Minimum direct gaps for a set of crystals that contain oxygen

Calculated minimum direct gaps are given for 13 crystals that contain oxygen. The calculations used LAK and were run in VASP. Structures were taken from a prior relaxation with PBE. The column of mean atomic mass is included for reference and is determined by composition alone.

```json
[
  {"crystal": "SiO2", "structure": "P2_13", "mean atomic mass (u)": 20, "minimum direct gap (eV)": 5.8},
  {"crystal": "Mg7ZnO8", "structure": "P2/m", "mean atomic mass (u)": 23, "minimum direct gap (eV)": 4.6},
  {"crystal": "ScAlO3", "structure": "R32", "mean atomic mass (u)": 24, "minimum direct gap (eV)": 5.2},
  {"crystal": "InB3O6", "structure": "C2", "mean atomic mass (u)": 24, "minimum direct gap (eV)": 4.2},
  {"crystal": "TiO2", "structure": "P2_1/c", "mean atomic mass (u)": 27, "minimum direct gap (eV)": 3.0},
  {"crystal": "Sc2AlGaO6", "structure": "R3", "mean atomic mass (u)": 28, "minimum direct gap (eV)": 5.2},
  {"crystal": "KVSO2", "structure": "P4mm", "mean atomic mass (u)": 31, "minimum direct gap (eV)": 1.2},
  {"crystal": "ZrHfTi2O8", "structure": "C222", "mean atomic mass (u)": 41, "minimum direct gap (eV)": 2.8},
  {"crystal": "ScInCu2O4", "structure": "P2/m", "mean atomic mass (u)": 44, "minimum direct gap (eV)": 1.7},
  {"crystal": "TaAlO4", "structure": "I-4m2", "mean atomic mass (u)": 45, "minimum direct gap (eV)": 3.2},
  {"crystal": "GaInCu2O4", "structure": "P2/m", "mean atomic mass (u)": 47, "minimum direct gap (eV)": 0.9},
  {"crystal": "CoAgO2", "structure": "P6_3mc", "mean atomic mass (u)": 50, "minimum direct gap (eV)": 0.9},
  {"crystal": "ScBiO3", "structure": "cubic perovskite", "mean atomic mass (u)": 60, "minimum direct gap (eV)": 1.5}
]
```

- There is a tendency for the mean atomic mass to be lower in crystals whose minimum direct gap is larger, with some exceptions.
- A counterexample is TaAlO4 against KVSO2: its minimum direct gap is larger (3.2 eV against 1.2 eV), but its mean atomic mass of 45 u is higher than the 31 u of KVSO2.
- The same inconsistency appears for Sc2AlGaO6 relative to InB3O6. Sc2AlGaO6 has the larger minimum direct gap (5.2 eV vs. 4.2 eV), whereas its mean atomic mass is higher (28 u vs. 24 u).